**Calculated elastic constant C33 and volume per atom for crystals of space group P4/mmm**

For 10 crystals of space group P4/mmm, elastic constant C33 and volume per atom were calculated with SevenNet-0 in SevenNet and are given in the table.

```
crystal    C33 (GPa)  volume per atom (Å³)
SrZrAl2O6        333                10.380
HfTiPb2O6        302                13.502
ZrSnPb2O6        283                14.477
TaNbCo6          279                12.099
CuRu             237                13.189
LaTiSO2          209                15.258
BaLaNi2O6        208                12.182
BaSnSO2          199                18.395
In2SbP           117                24.961
Y2ScClO4         101                16.159
```

Where the volume per atom was larger, the elastic constant C33 was mostly lower. ZrSnPb2O6 and BaLaNi2O6 did not fit the tendency. ZrSnPb2O6 had the larger volume per atom, 14.477 Å³ against 12.182 Å³, and still the higher elastic constant C33, 283 GPa against 208 GPa. Of the crystals listed, In2SbP had the largest volume per atom, 24.961 Å³, and SrZrAl2O6 the smallest volume per atom, 10.380 Å³.